## Table of substitution energy and distance to the site's neighbours for point defects in crystals that contain oxygen

The data set covers 16 point defects in crystals that contain oxygen. For each crystal it gives substitution energy and distance to the site's neighbours, calculated with HSE06 using the unnamed code.

<table>
<tr><th>crystal</th><th>crystal structure</th><th>defect</th><th>substitution energy (eV)</th><th>mean distance to neighbours (Å)</th></tr>
<tr><td>ScVO4</td><td>I4_1/amd</td><td>Se-doped, cell of 36 atoms</td><td>4.875</td><td>2.1833</td></tr>
<tr><td>GdTaO4</td><td>C2/c</td><td>N-doped, cell of 24 atoms</td><td>5.519</td><td>1.9418</td></tr>
<tr><td>Bi2SeO2</td><td>I4/mmm</td><td>In-doped, cell of 25 atoms</td><td>−0.278</td><td>2.2654</td></tr>
<tr><td>MgO2</td><td>Pa-3</td><td>Te-doped, cell of 48 atoms</td><td>10.091</td><td>2.3994</td></tr>
<tr><td>ZrO2</td><td>P2_1/c</td><td>Mn-doped, cell of 24 atoms</td><td>6.978</td><td>2.0925</td></tr>
<tr><td>IrO2</td><td>P4_2/mnm</td><td>P-doped, cell of 24 atoms</td><td>−2.710</td><td>1.7528</td></tr>
<tr><td>Ba2SnO4</td><td>I4/mmm</td><td>Pb-doped, cell of 35 atoms</td><td>2.889</td><td>2.1470</td></tr>
<tr><td>Ta2VO6</td><td>P4_2/mnm</td><td>S-doped, cell of 36 atoms</td><td>4.653</td><td>2.3172</td></tr>
<tr><td>LiNbO3</td><td>R3c</td><td>As-doped, cell of 40 atoms</td><td>6.178</td><td>1.8694</td></tr>
<tr><td>KNbO3</td><td>Amm2</td><td>Sr-doped, cell of 30 atoms</td><td>−2.014</td><td>2.7743</td></tr>
<tr><td>La2CuO4</td><td>I4/mmm</td><td>Sb-doped, cell of 35 atoms</td><td>−0.861</td><td>2.0846</td></tr>
<tr><td>SiO2</td><td>C2/c</td><td>Bi-doped, cell of 24 atoms</td><td>8.065</td><td>2.0797</td></tr>
<tr><td>CaAl2O4</td><td>P2_1/m</td><td>Pb-doped, cell of 28 atoms</td><td>8.526</td><td>2.2381</td></tr>
<tr><td>In2O3</td><td>R-3c</td><td>Li-doped, cell of 30 atoms</td><td>4.584</td><td>2.2211</td></tr>
<tr><td>SrRuTeO6</td><td>P312</td><td>N-doped, cell of 27 atoms</td><td>3.692</td><td>1.9121</td></tr>
<tr><td>Cd2SnO4</td><td>Pbam</td><td>Ge-doped, cell of 28 atoms</td><td>0.209</td><td>1.9454</td></tr>
</table>

No clear trend links distance to the site's neighbours and substitution energy in these data. The distance to the site's neighbours ranges from 1.7528 Å for P-doped IrO2 to 2.7743 Å for Sr-doped KNbO3. Only neutral defects are included. The reservoir for exchanged atoms is the pure elements.